Listed are 10 crystals of space group P-3m1 with their band gaps, as calculated in CP2K with PBE. The structures used here came from an earlier relaxation with rev-vdW-DF2. Mean atomic masses were taken from the formulas and were not a result of the calculations.

| crystal | band gap (eV) | mean atomic mass (u) |
|---|---|---|
| WMoTe3S | 0.000 | 116 |
| Pt3Te2Se4 | 0.000 | 128 |
| HfPtSe2S2 | 0.321 | 99 |
| NiPt3O8 | 0.615 | 64 |
| Mo2SnTe6 | 0.000 | 120 |
| Mo3Te2Se4 | 0.000 | 95 |
| Y2Ge2O5 | 0.592 | 45 |
| TiPtSe2S2 | 0.000 | 78 |
| Ge2Sb2Te5 | 0.252 | 114 |
| Sc2Ge2O5 | 0.986 | 35 |

On the whole, a higher mean atomic mass went with a smaller band gap in this table. Against this tendency, Ge2Sb2Te5 had a higher mean atomic mass than TiPtSe2S2 (114 u and 78 u) but a larger band gap (0.252 eV and 0.000 eV). Averaged over the 3 crystals that contain oxygen, the band gap was 0.731 eV. For the rest it was 0.082 eV.